Crystals of space group R-3m: Fermi velocity and volume per atom

We calculated the Fermi velocity and volume per atom of 16 crystals of space group R-3m with LDA, using SIESTA, and list them in the table. The mean atomic mass needs no calculation of the crystal, since it follows from the formula alone.

| crystal | mean Fermi velocity (×10⁵ m/s) | mean atomic mass (u) | volume per atom (Å³) |
|---|---|---|---|
| MgCrO2 | 2.53 | 27.1 | 8.77 |
| ZnCoO2 | 1.50 | 39.1 | 8.98 |
| TiNbC2 | 6.20 | 41.2 | 10.35 |
| Ru2N | 4.72 | 72.0 | 10.66 |
| Cu | 10.72 | 63.5 | 10.82 |
| NiAu | 2.84 | 127.8 | 13.74 |
| FeAu | 3.73 | 126.4 | 14.26 |
| Hf2SiO | 3.69 | 100.3 | 14.53 |
| NbW | 5.06 | 138.4 | 16.67 |
| Al2PBr | 6.87 | 41.2 | 19.60 |
| Y2C | 2.28 | 63.3 | 21.61 |
| InAuSe2 | 6.18 | 117.4 | 21.65 |
| MgSn | 13.34 | 71.5 | 23.07 |
| Hg2TeS | 6.04 | 140.2 | 23.07 |
| HgZnTe2 | 6.47 | 130.3 | 24.71 |
| TlBi | 10.06 | 206.7 | 29.21 |

Among these crystals, MgCrO2 has the smallest volume per atom, 8.77 Å³, and TlBi the largest, 29.21 Å³. The mean atomic mass and the volume per atom largely go together: a higher mean atomic mass usually comes with a larger volume per atom. NiAu and Y2C provide a counterexample. The mean atomic mass of NiAu is higher (127.8 u against 63.3 u), but the volume per atom of NiAu is smaller (13.74 Å³ against 21.61 Å³). Cu and Y2C have nearly the same mean atomic mass, 63.5 u and 63.3 u, but clearly different volumes per atom, 10.82 Å³ and 21.61 Å³.